## Crystals of three elements and their calculated volume per atom and effective hole mass

The table below gives volume per atom and effective hole mass for 12 crystals of three elements. All values were obtained from LDA calculations carried out in the unnamed code.

| crystal | structure | volume per atom (Å³) | hole mass (mₑ) |
|---|---|---|---|
| ScAlO3 | R-3c | 9.11 | 0.92 |
| AlB3N4 | P-6m2 | 9.85 | 1.26 |
| B4P3N | Cm | 9.90 | 0.36 |
| Zn6SnO8 | Fm-3m | 10.24 | 0.80 |
| Si2GeN4 | P1 | 10.90 | 1.46 |
| TiSiC2 | P6_3mc | 11.28 | 0.61 |
| MgCdO2 | I-42d | 13.29 | 0.84 |
| AlB3As4 | P-6m2 | 19.61 | 0.48 |
| AlGa2P3 | P3m1 | 19.74 | 0.30 |
| Al2GaP3 | P3m1 | 19.91 | 0.29 |
| Ga2AsP | P3m1 | 20.75 | 0.15 |
| GaAlSb2 | Cm | 28.05 | 0.12 |

The effective hole mass and the volume per atom broadly move in opposite directions: a larger effective hole mass usually goes with a smaller volume per atom. Compared with B4P3N, MgCdO2 has a larger effective hole mass (0.84 mₑ versus 0.36 mₑ) but a volume per atom that is larger (13.29 Å³ versus 9.90 Å³), contrary to the general tendency.

The largest effective hole mass in the table belongs to Si2GeN4 (1.46 mₑ), and the smallest to GaAlSb2 (0.12 mₑ). A mean effective hole mass of 0.21 mₑ is found for the 4 crystals that contain gallium, compared with 0.84 mₑ for the rest.